# Crystals that contain oxygen and their calculated density, net spin moment per atom, band gap and mean nearest-neighbour distance

For 11 crystals that contain oxygen, the table reports density, net spin moment per atom, band gap and mean nearest-neighbour distance as obtained from calculations with PBE. These calculations were carried out in Quantum ESPRESSO 7.5.

| crystal | structure | density (g/cm³) | net moment per atom (μB) | band gap (eV) | mean nearest-neighbour distance (Å) |
|---|---|---|---|---|---|
| La2TiBiO6 | P4/mmm | 6.94 | 0.06 | 0.000 | 2.20 |
| Ba2LaRuO6 | R-3 | 6.33 | 0.30 | 0.339 | 2.18 |
| Ba2CdOsO6 | Fm-3m | 7.48 | 0.20 | 0.000 | 2.18 |
| Sr2ZrRuO6 | C2/m | 5.80 | 0.20 | 0.000 | 2.12 |
| KLaCrO4 | Cmmm | 5.20 | 0.29 | 0.000 | 2.10 |
| V3CrO6 | R3 | 5.04 | 0.14 | 0.000 | 1.98 |
| CrCuGe2O6 | R3 | 5.83 | 0.30 | 0.369 | 1.92 |
| MgTi2CoO6 | R3 | 4.38 | 0.30 | 0.453 | 1.91 |
| MnO2 | P4_2nm | 5.11 | 0.00 | 0.435 | 1.87 |
| Fe2SiO4 | spinel | 4.81 | 1.14 | 0.000 | 1.80 |
| Mn2SO4 | P2/c | 2.95 | 1.43 | 0.369 | 1.69 |

The density ranges from 2.95 g/cm³ for Mn2SO4 to 7.48 g/cm³ for Ba2CdOsO6. In most cases, a larger mean nearest-neighbour distance goes with a higher density. KLaCrO4 runs against this tendency when compared with CrCuGe2O6. Its mean nearest-neighbour distance is larger, with 2.10 Å as opposed to 1.92 Å. Its density, however, is lower, with 5.20 g/cm³ as opposed to 5.83 g/cm³.

PBE usually gives volumes slightly larger than measured ones. The densities are therefore slightly too low.